Bulk modulus and elastic constant C13 of crystals of space group P-3m1

We calculated the bulk modulus and elastic constant C13 of 15 crystals of space group P-3m1 with PET-OMat-S, running the calculations in UPET. The table gathers the results. Note the difference in origin: the mean atomic mass follows from the formula, not from the calculations.

```
crystal,bulk modulus (GPa),C13 (GPa),mean atomic mass (u)
Co6Pd,171.2,91.7,66
HfTaVC3,269.4,159.3,74
Mg4CdCoO6,143.1,74.4,30
CoNi3Si2,211.6,111.1,49
YIn2N3,160.2,86.5,60
Cs4AgRhC4,27.5,5.4,79
Ni2TeSe,101.4,76.7,81
Ni2IrSi6,154.4,131.6,53
ScAl2FeO6,193.1,127.0,25
Co2IrSi6,142.0,123.4,53
Zn2SnS3,68.4,47.5,58
Ti4Sn2CN,132.0,92.3,57
ZrSi2N3,221.9,84.3,32
InPdSn2,53.5,38.7,115
Ga3Fe3Co4Ni2,175.9,96.0,61
```

Of all the crystals listed, HfTaVC3 has the highest bulk modulus and Cs4AgRhC4 the lowest bulk modulus, with 269.4 GPa and 27.5 GPa. A crystal with a higher elastic constant C13 will, more often than not, also have a higher bulk modulus. Ni2IrSi6 and ZrSi2N3 run against this tendency. Ni2IrSi6 has the higher elastic constant C13 of the two (131.6 GPa and 84.3 GPa), while its bulk modulus is lower (154.4 GPa and 221.9 GPa). Splitting the table helps here. Crystals that contain tin, 3 in all, average 84.6 GPa in bulk modulus, and the rest average 164.3 GPa.